Calculated data: Young's modulus and minimum optical phonon frequency of 9 crystals of space group Cmm2. Method: MACE-MPA-0. Program: MACE 0.3.16. The mean atomic mass is given for reference. It follows directly from the formula.

| crystal | mean atomic mass (u) | Young's modulus (GPa) | min. optical phonon at Γ (cm⁻¹) |
|---|---|---|---|
| Ta2NbW3 | 168 | 231.6 | 47 |
| WGe2PbO8 | 55 | 208.3 | 65 |
| Ba3HfTi2O9 | 55 | 200.6 | 54 |
| Hf2VRuO8 | 53 | 208.4 | 91 |
| HfSiSn2O8 | 48 | 274.5 | 107 |
| Zr2HfSiO8 | 43 | 263.7 | 44 |
| ZrSiSn2O8 | 40 | 261.3 | 110 |
| Mg2Sb3AsO12 | 38 | 246.2 | 107 |
| TiSiSn2O8 | 37 | 282.6 | 132 |

For minimum optical phonon frequency, the top value is 132 cm⁻¹, for TiSiSn2O8. The bottom value is 44 cm⁻¹, for Zr2HfSiO8. There is a tendency here. Crystals with a higher mean atomic mass usually have a lower minimum optical phonon frequency. Compare WGe2PbO8 with Zr2HfSiO8. WGe2PbO8 has the higher mean atomic mass (55 u against 43 u), but its minimum optical phonon frequency is higher (65 cm⁻¹ against 44 cm⁻¹). Down one group: TiSiSn2O8 132 cm⁻¹, ZrSiSn2O8 110 cm⁻¹, HfSiSn2O8 107 cm⁻¹. The minimum optical phonon frequency falls at each step.